## The calculated maximum atomic spin moment and mean nearest-neighbour distance of a set of films with (010) faces

What follows is a set of 15 films with (010) faces, with the maximum atomic spin moment and mean nearest-neighbour distance of each worked out by calculation with PBEsol in GPAW 26.7.0.

| crystal | crystal structure | film | max. spin moment of an atom (μB) | mean nearest-neighbour distance (Å) |
|---|---|---|---|---|
| FeNiF4(010) | Cmmm | 13.4 Å | 3.8 | 2.01 |
| CrCdTe2(010) | R3m | 4.5 Å | 3.4 | 2.68 |
| MnCoSi(010) | Pnma | 5.4 Å | 3.2 | 2.30 |
| Mn2GaB(010) | Pmn2_1 | 12.9 Å | 2.7 | 2.10 |
| MgCoF4(010) | Cmmm | 13.2 Å | 2.6 | 1.98 |
| FeCoB(010) | Ima2 | 10.0 Å | 2.5 | 2.04 |
| CrPbO4(010) | Cmmm | 13.4 Å | 2.0 | 1.95 |
| VGeSn(010) | Fdd2 | 9.0 Å | 1.6 | 2.59 |
| NbMn(010) | Cmmm | 11.1 Å | 1.6 | 2.53 |
| Nb5Mn3Cr2(010) | – | 11 Å, Cr at the surface | 1.5 | 2.52 |
| FeSiGe(010) | Ima2 | 11.4 Å | 1.0 | 2.37 |
| Fe3Ni5Pd2B10(010) | – | 7 Å, Pd at the surface | 0.8 | 1.92 |
| VMo2Si5Ge(010) | Cm | 9.0 Å | 0.7 | 2.54 |
| VWMo3C5(010) | – | 14 Å, V at the surface | 0.7 | 2.12 |
| NbWMo3C5(010) | – | 14 Å, Nb at the surface | 0.3 | 2.15 |

The maximum atomic spin moment spans the range from 0.3 μB for NbWMo3C5(010) to 3.8 μB for FeNiF4(010). Plotting the maximum atomic spin moment against the mean nearest-neighbour distance for these crystals would give a scatter with no clear trend. A similar mean nearest-neighbour distance need not mean a similar maximum atomic spin moment. Mn2GaB(010) and VWMo3C5(010) are all but level on mean nearest-neighbour distance, at 2.10 Å and 2.12 Å, but their maximum atomic spin moment comes to 2.7 μB and 0.7 μB respectively.